# Gap between filled and empty levels and maximum atomic spin moment across point defects in crystals that contain cadmium

Listed here are 8 point defects in crystals that contain cadmium, each with its gap between filled and empty levels and maximum atomic spin moment as calculated in VASP at the r2SCAN level.

```
crystal,crystal structure,defect,gap between filled and empty levels (eV),max. spin moment of an atom (μB)
MnCdSe2,Cm,"Mn-on-Cd antisite, cell of 32 atoms",1.388,4.40
CdTe,wurtzite,"Mn-doped, cell of 36 atoms",1.183,4.39
CdSbS2Br,C2/m,25% Se,0.558,0.51
ZnCd2SeS2,Imm2,"Au-doped, cell of 30 atoms",0.171,0.25
Cr2CdSe4,spinel,25% Ti,0.114,3.21
CdSe,wurtzite,25% Ti,0.000,1.60
ZnIn4CdO8,F-43m,6.25% N,0.000,0.50
In2CdO4,spinel,25% Mg,0.000,0.12
```

Sorting the table by maximum atomic spin moment shows the gap between filled and empty levels mostly rising with it, so crystals with a larger maximum atomic spin moment usually have a larger gap between filled and empty levels. One exception to this is CdSe with 25% Ti, which has a larger maximum atomic spin moment than Au-doped ZnCd2SeS2 (1.60 μB against 0.25 μB), yet its gap between filled and empty levels of 0.000 eV is smaller than the 0.171 eV of Au-doped ZnCd2SeS2.